## Computed mean nearest-neighbour distance and density: crystals that contain nitrogen

Below are mean nearest-neighbour distance and density of 15 crystals that contain nitrogen. All values were calculated with PET-OMat-S in UPET 0.3.1.

```
crystal             mean nearest-neighbour distance (Å)  density (g/cm³)
AlSiCN (P3m1)                                      1.86            3.179
Al3InN4 (P-43m)                                    1.95            4.412
GaBN2 (R3m)                                        1.66            5.122
VZn4N4 (P-43m)                                     2.02            5.675
Cr2CN (P4/mmm)                                     2.05            6.203
AlGa2In9N12 (P31m)                                 2.08            6.349
ZrCrN2 (P-3m1)                                     2.18            6.545
Ga3CoN (R3m)                                       1.96            6.837
GaCd3N (Pm-3m)                                     2.52            6.922
Li2HfN2 (P-3m1)                                    2.11            7.295
ZrNb4CrN6 (P3m1)                                   2.18            7.649
Nb4CN3 (P-3m1)                                     2.21            7.794
Nb2Ru3N5 (R-3m)                                    2.13            9.085
MgHg2N2 (P-3m1)                                    2.33           10.222
Hf2VCN2 (Imm2)                                     2.18           11.174
```

The largest mean nearest-neighbour distance belongs to GaCd3N (2.52 Å), the smallest to GaBN2 (1.66 Å). Crystals with a higher density mostly have a larger mean nearest-neighbour distance as well. An exception: Nb2Ru3N5 has a higher density than GaCd3N (9.085 g/cm³ against 6.922 g/cm³), while its mean nearest-neighbour distance is smaller (2.13 Å against 2.52 Å).